I computed work function and density of states near the Fermi level for 10 sheets that contain sulfur with LDA, using GPAW 26.7.0 with local orbitals. The results are in the table. Before computing the values, I relaxed the structures with PBE+D3(BJ).

| crystal | form | work function (eV) | DOS within 0.2 eV of the Fermi level (states/eV per atom) |
|---|---|---|---|
| TiWSe2S2 | single layer | 6.0 | 0.5 |
| TiSnS4 | single layer | 6.5 | 0.2 |
| Nb2PdS6 | 2 layers | 6.0 | 0.2 |
| TiSnSe2S2 | single layer | 6.1 | 0.2 |
| TaS2 | 3 layers | 6.3 | 0.7 |
| WMoTe2S2 | single layer | 5.1 | 0.3 |
| TaBiSe2S2 | 2 layers | 5.8 | 0.2 |
| NbSeS | 2 layers | 5.9 | 0.9 |
| VS2 | 3 layers | 5.8 | 0.7 |
| NbWS4 | single layer | 6.2 | 0.5 |

I find no clear relation between the work function and the density of states near the Fermi level in this table.